I calculated the shear modulus and band gap of 6 crystals that contain sodium with GFN1-xTB, using tblite, and put the results in the table below.

| crystal | shear modulus (GPa) | band gap (eV) |
|---|---|---|
| NaAg3Cl4 (P-43m) | 3 | 3.2 |
| NaAg3I4 (P-43m) | 7 | 2.9 |
| NaLiAg6I8 (F-43m) | 8 | 2.9 |
| NaAg4Br5 (C2/m) | 10 | 2.1 |
| NaAg4I5 (C2/m) | 15 | 2.0 |
| NaCdC12 (P6/mmm) | 64 | 0.0 |

Of all the entries, NaCdC12 comes out with the highest shear modulus (64 GPa), while the lowest shear modulus belongs to NaAg3Cl4 (3 GPa). In general, the shear modulus goes down as the band gap goes up. Where the band gap is larger, the shear modulus tends to be lower.